We calculated the volume per atom and density of 16 crystals that contain aluminium with r2SCAN in the unnamed plane-wave code. The table gives the values. Unlike the other columns, the mean atomic mass did not come from the calculations. It followed directly from the formula.

```
crystal     structure  volume per atom (Å³)  mean atomic mass (u)  density (g/cm³)
AlH2O2          P-3m1                   8.5                  12.2             2.38
Al3O2           P-3m1                  12.8                  22.6             2.93
ScAl3N4            P1                  11.2                  22.7             3.36
GaAl3N4            Cm                  10.7                  25.8             4.03
Al4AsN3         P-43m                  13.0                  28.1             3.59
Ti3AlC2      P6_3/mmc                  12.7                  32.4             4.25
ScAl2     cubic Laves                  18.0                  33.0             3.04
AlGa3O6            R3                   9.3                  33.2             5.90
LaAl2N3        I4/mmm                  12.8                  39.1             5.09
Al2Cu           Fm-3m                  15.7                  39.2             4.14
AlFe           P4/mmm                  12.6                  41.4             5.45
AlGa2P3          P3m1                  20.4                  43.2             3.53
Al3SbP2         I-4m2                  23.2                  44.1             3.15
AlCu        rock salt                  15.6                  45.3             4.82
AlCu3      Cu3Au type                  12.1                  54.4             7.48
Al2CdAu4          I-4                  21.7                 136.3            10.43
```

A higher mean atomic mass tended to go with a higher density in this set. The tendency did not hold for Al3SbP2 and Ti3AlC2. Although the mean atomic mass of Al3SbP2 was higher (44.1 u, compared with 32.4 u), its density came out lower (3.15 g/cm³, compared with 4.25 g/cm³). Although the atoms of Al3SbP2 were heavier, it was the less dense of the two because they took up more room, with a volume per atom of 23.2 Å³ against 12.7 Å³ for Ti3AlC2.